Listed here are maximum atomic spin moment and gap between filled and empty levels for 10 point defects in crystals that contain chlorine. The values were obtained from calculations with PBE in GPAW.

```
crystal      crystal structure                                           defect  max. spin moment of an atom (μB)  gap between filled and empty levels (eV)
K4NaCl5                   R-3m                       Te-doped, cell of 30 atoms                              0.35                                     0.163
Rb2CaSnCl6                  R3       Rb vacancy (site 1 of 2), cell of 29 atoms                              0.24                                     0.226
CsRbCl2O6                  R3m                       Te-doped, cell of 30 atoms                              0.14                                     0.629
Rb2TiCl6                 Fm-3m                        W-doped, cell of 36 atoms                              1.30                                     0.000
CaClF                     Pmmn  25% Se, +1.2% biaxial strain in the (100) plane                              0.35                                     0.040
Na4Li2MnCl8             I4/mmm                       Br-doped, cell of 30 atoms                              4.35                                     2.466
LiCl                  wurtzite                       Se-doped, cell of 36 atoms                              0.35                                     0.409
CdSbS2Cl                  Pnma                                           25% Se                              0.33                                     0.000
MgZnCl4                      –                                  16.7% Cu, sheet                              0.53                                     0.231
FeH4Cl2O2                 C2/m                                            25% N                              3.69                                     0.168
```

In these data, the gap between filled and empty levels gives no clear indication of the maximum atomic spin moment.